# Crystals that contain tungsten: minimum optical phonon frequency, volume per atom and density of states near the Fermi level

The 9 crystals that contain tungsten in the table below were treated with LDA in GPAW, and their calculated minimum optical phonon frequency, volume per atom and density of states near the Fermi level are listed.

| crystal | min. optical phonon at Γ (cm⁻¹) | volume per atom (Å³) | DOS within 0.2 eV of the Fermi level (states/eV per atom) |
|---|---|---|---|
| TaW (Fd-3m) | 167.42 | 16.11 | 0.66 |
| NbW (Fd-3m) | 174.95 | 16.03 | 0.58 |
| NbW (Cmmm) | 171.44 | 16.03 | 0.56 |
| Nb2WMo (P2/m) | 153.15 | 15.96 | 0.58 |
| AgW3 (Fm-3m) | 96.63 | 15.56 | 1.16 |
| WMo (Cmmm) | 143.28 | 15.19 | 0.54 |
| VW (Fd-3m) | 194.86 | 14.00 | 0.83 |
| W3Si4Ge2 (C2/m) | 122.27 | 13.65 | 0.12 |
| WSi2 (I4/mmm) | 263.04 | 13.17 | 0.08 |

WSi2 shows the highest minimum optical phonon frequency (263.04 cm⁻¹) and AgW3 the lowest (96.63 cm⁻¹). The data show no consistent trend linking the density of states near the Fermi level to the minimum optical phonon frequency. The minimum optical phonon frequency diminishes with each step down the group in the series VW 194.86 cm⁻¹, NbW (Fd-3m) 174.95 cm⁻¹, TaW 167.42 cm⁻¹, in which all other elements are kept the same. Calculations with LDA typically underestimate volumes by a small amount and therefore overestimate densities slightly.